For 10 crystals that contain aluminium, the table gives the volume per atom, density and formation energy. These values come from calculations with SevenNet-l3i5, carried out in SevenNet. The mean atomic mass comes straight from the formula and is not an outcome of the calculations.

| crystal | structure | volume per atom (Å³) | mean atomic mass (u) | density (g/cm³) | formation energy (eV/atom) |
|---|---|---|---|---|---|
| Y2Mn2AlSb | Amm2 | 21.572 | 72.7 | 5.6 | -0.36 |
| AlIn3As4 | Pmm2 | 28.066 | 83.9 | 5.0 | -0.30 |
| GaAlAs2 | Cm | 23.782 | 61.6 | 4.3 | -0.43 |
| LaAlO3 | P6_3/mmc | 13.746 | 42.8 | 5.2 | -3.10 |
| Ti3AlC | Pm-3m | 14.620 | 36.5 | 4.1 | -0.67 |
| Al3SbAsP | P3m1 | 24.630 | 51.4 | 3.5 | -0.39 |
| Al2SiGeO7 | Cm | 10.747 | 24.2 | 3.7 | -2.53 |
| MnAlNi | P6_3/mmc | 12.265 | 46.9 | 6.3 | -0.43 |
| TaAlO4 | I-4m2 | 11.765 | 45.3 | 6.4 | -2.86 |
| Hf4Al2CN | P-3m1 | 16.468 | 99.2 | 10.0 | -0.92 |

The formation energy spans from -3.10 eV/atom for LaAlO3 up to -0.30 eV/atom for AlIn3As4. On the whole, crystals with a higher formation energy also have a larger volume per atom, though the pattern is not without exceptions. One exception is MnAlNi compared with Hf4Al2CN. Although the formation energy of MnAlNi is higher, at -0.43 eV/atom against -0.92 eV/atom, its volume per atom of 12.265 Å³ is smaller than the 16.468 Å³ of Hf4Al2CN. Among the crystals, 3 contain oxygen. Their mean formation energy is -2.83 eV/atom, whereas that of the others is -0.50 eV/atom.